This table holds calculated values of the volume per atom, density and minimum direct gap for 17 crystals that contain copper. All calculations used r2SCAN and were run in VASP.

\begin{tabular}{lrrr}
\hline
crystal & volume per atom (Å³) & density (g/cm³) & minimum direct gap (eV) \\
\hline
NaCuH2S2 (Pm) & 16.0 & 2.64 & 2.0 \\
Rb2CuSbCl6 (Fm-3m) & 27.2 & 3.48 & 1.9 \\
K3Cu3As2 (R-3m) & 24.4 & 3.89 & 1.5 \\
LiCu2SbS4 (I-42m) & 20.1 & 3.97 & 0.4 \\
NaCu2Br3 (Cmcm) & 26.0 & 4.14 & 1.9 \\
Zn2Cu4SiGeS8 (C2) & 18.2 & 4.23 & 1.3 \\
Y2CuPSe2 (I-4m2) & 28.2 & 4.23 & 1.4 \\
Cu4ICl3 (P-43m) & 21.1 & 4.79 & 1.0 \\
GaCuSe2 (P6\_3/mmc) & 22.7 & 5.32 & 0.5 \\
TiCdCu2Se4 (I-42m) & 23.3 & 5.37 & 0.8 \\
LiCu7O4 (C2/m) & 12.7 & 5.61 & 1.1 \\
VCu3Te4 (P-43m) & 25.8 & 6.05 & 1.0 \\
NbCuO3 (Cc) & 11.0 & 6.15 & 1.1 \\
TlCu7O4 (C2/m) & 14.5 & 6.80 & 0.8 \\
CuAgSe (Cmcm) & 20.1 & 6.91 & 0.2 \\
Cu2Te (antifluorite) & 19.1 & 7.38 & 0.3 \\
LuCdCuAs2 (P3m1) & 21.5 & 7.72 & 0.8 \\
\hline
\end{tabular}

Of all entries, NaCuH2S2 has the largest minimum direct gap (2.0 eV), while CuAgSe has the smallest (0.2 eV). In most cases, the crystal with the higher density has the smaller minimum direct gap. Compare NbCuO3 and LiCu2SbS4: NbCuO3 has a higher density, 6.15 g/cm³ against 3.97 g/cm³, and still its minimum direct gap of 1.1 eV is larger than the 0.4 eV of LiCu2SbS4.

These results say nothing about whether every crystal listed can actually be made. Some of them exist only on paper.